The table lists the density of states near the Fermi level and Fermi velocity of 9 crystals of space group P3m1, as calculated with PBE in GPAW. All calculations use crystal structures that had previously been relaxed with rev-vdW-DF2.

```
crystal	DOS within 0.2 eV of the Fermi level (states/eV per atom)	mean Fermi velocity (×10⁵ m/s)
Ge2PbC	0.45	5.655
TiPbSeC	0.43	5.931
Ge2SnC	0.44	6.159
B2TeC	0.23	6.221
ZrPbAsN	0.42	6.929
SiGe2C	0.42	7.307
GePbSeC	0.34	8.002
GaInBiN	0.20	9.399
GePbTeC	0.24	12.200
```

On the whole, a higher Fermi velocity goes together with a lower density of states near the Fermi level in this table. An exception is found in SiGe2C and B2TeC: although the Fermi velocity of SiGe2C is higher (7.307 ×10⁵ m/s against 6.221 ×10⁵ m/s), its density of states near the Fermi level is higher than that of B2TeC (0.42 states/eV per atom against 0.23 states/eV per atom). The density of states near the Fermi level ranges from 0.20 states/eV per atom for GaInBiN to 0.45 states/eV per atom for Ge2PbC. Calculations of this kind do not show whether all of these crystals can be made, and some of them exist only on paper.